A table of surface energy and mean nearest-neighbour distance for films with (110) faces

What follows is a table of 16 films with (110) faces with their surface energy and mean nearest-neighbour distance, each value calculated with MACE-MPA-0 in MACE 0.3.16.

```
crystal         crystal structure    film  surface energy (J/m²)  mean nearest-neighbour distance (Å)
CrAu4(110)                   I4/m   9.2 Å                  0.972                                2.804
InAs(110)             zinc blende  15.3 Å                  0.476                                2.660
FePd(110)                  P4/mmm   7.7 Å                  1.717                                2.629
MoSiGe(110)                  I4mm   9.3 Å                  1.550                                2.588
MnAl2Mo3(110)                P4mm   4.4 Å                  2.027                                2.564
CdSnP2(110)                 I-42d   6.3 Å                  0.550                                2.548
Al3CoNiPt(110)               C2/m  14.6 Å                  1.520                                2.460
AlFe(110)               CsCl type  10.2 Å                  1.753                                2.458
VNi2(110)                    Immm  10.3 Å                  2.268                                2.457
AlAs(110)             zinc blende   8.0 Å                  0.647                                2.448
CoNiSi(110)          half-Heusler   5.7 Å                  1.513                                2.288
W6C5(110)                    C2/m   4.4 Å                  2.534                                2.051
V2CN(110)                  P4/mmm   8.3 Å                  1.071                                1.997
Ti3Pb2O8(110)                C2/m  16.0 Å                  0.436                                1.976
RhO2(110)                  rutile   6.3 Å                  0.793                                1.950
LiSi2N3(110)               Cmc2_1  13.8 Å                  1.777                                1.767
```

Of all the crystals in the table, W6C5(110) has the highest surface energy, at 2.534 J/m², while Ti3Pb2O8(110) has the lowest, at 0.436 J/m². Sorting the table by mean nearest-neighbour distance does not bring the surface energy into any recognisable order. MnAl2Mo3(110) and CdSnP2(110) have nearly the same mean nearest-neighbour distance, 2.564 Å and 2.548 Å, yet their surface energies differ clearly, at 2.027 J/m² and 0.550 J/m².